The table lists 11 films that contain aluminium with their band gap, ionisation energy and electron affinity, calculated with LDA in GPAW 26.7.0. A relaxation with r2SCAN preceded these calculations and fixed the structures.

```
crystal             crystal structure    film  band gap (eV)  ionisation energy (eV)  electron affinity (eV)
Al2GaAs2P(010)                   Imm2  17.8 Å            1.0                    5.43                   4.473
AlGaSbAs(11-20)                   R3m   8.3 Å            0.9                    4.99                   4.103
Li3AlGa2Se3S3(010)                 Cm  11.0 Å            2.0                    5.95                   3.930
Al4Sb2AsP(010)                     Cm   4.1 Å            1.8                    5.53                   3.687
AlSb(11-20)                  wurtzite  13.0 Å            1.0                    5.13                   4.081
AlN(001)                    rock salt  10.1 Å            3.5                    5.07                   1.617
AlGa2InP4(010)                     Cm   9.8 Å            1.5                    5.63                   4.138
AlGa4As5(010)                      Cm   6.0 Å            0.3                    5.25                   4.948
Al3Ga2P5(010)                      Cm   5.8 Å            0.4                    5.73                   5.294
Ga3AlN4(010)                       Cm   6.3 Å            2.1                    6.19                   4.111
AlGa2As3(100)                    Imm2   6.0 Å            0.3                    5.37                   5.077
```

Of all entries, Al3Ga2P5(010) has the largest electron affinity (5.294 eV) and AlN(001) has the smallest (1.617 eV). A larger electron affinity tends to go with a smaller band gap in this table. The tendency does not hold for AlGa2InP4(010) and AlGaSbAs(11-20). Although AlGa2InP4(010) has the larger electron affinity, 4.138 eV compared with 4.103 eV, its band gap of 1.5 eV is larger than the 0.9 eV of AlGaSbAs(11-20). Another exception is Ga3AlN4(010) compared with Al4Sb2AsP(010). Although Ga3AlN4(010) has the larger electron affinity, 4.111 eV against 3.687 eV for Al4Sb2AsP(010), it has a larger band gap: 2.1 eV against 1.8 eV. The 8 crystals that contain gallium have a mean electron affinity of 4.509 eV, the others one of 3.128 eV.